Calculations with PBE in Quantum ESPRESSO 7.5 provide the density and formation energy of the 13 crystals that contain copper compiled below.

```
crystal,density (g/cm³),formation energy (eV/atom)
Zn2InCuSe4 (I-42m),5.32,-0.56
AlGa2In3Cu6O12 (P-31m),5.98,-1.27
CuBiCl4 (Cmmm),4.34,-0.76
NiCu2Ag (P4/mmm),9.34,0.14
Cu3Os (P4/mmm),12.49,0.26
AlInCu2O4 (C2/m),5.68,-1.53
Al4CoCu2Rh (P4/mmm),6.37,-0.50
NiCu7 (Cmmm),8.93,0.01
CuBiSe2 (R3m),6.46,-0.11
Al2CuAg (Imm2),6.10,-0.06
Co3Ni2Cu (P-3m1),8.98,0.01
Ti2Cu3RuW2 (I4mm),10.85,0.02
TaCuO3 (R-3c),8.60,-2.00
```

The data show a tendency for the formation energy to be higher in crystals whose density is higher. Comparing TaCuO3 with Zn2InCuSe4 gives a counterexample. The density of TaCuO3 (8.60 g/cm³) exceeds that of Zn2InCuSe4 (5.32 g/cm³), while the formation energy of TaCuO3 (−2.00 eV/atom) is lower than that of Zn2InCuSe4 (−0.56 eV/atom). A similar departure occurs for AlInCu2O4 and CuBiCl4. Although AlInCu2O4 has the higher density (5.68 g/cm³, compared with 4.34 g/cm³ for CuBiCl4), the formation energy of AlInCu2O4 is lower, at −1.53 eV/atom against −0.76 eV/atom. Among the entries, the highest formation energy belongs to Cu3Os, at 0.26 eV/atom, and the lowest to TaCuO3, at −2.00 eV/atom. The mean formation energy is −1.60 eV/atom among the 3 crystals that contain oxygen and −0.15 eV/atom among the remainder.

With PBE, calculated volumes generally exceed measured values slightly, which makes the densities slightly too low.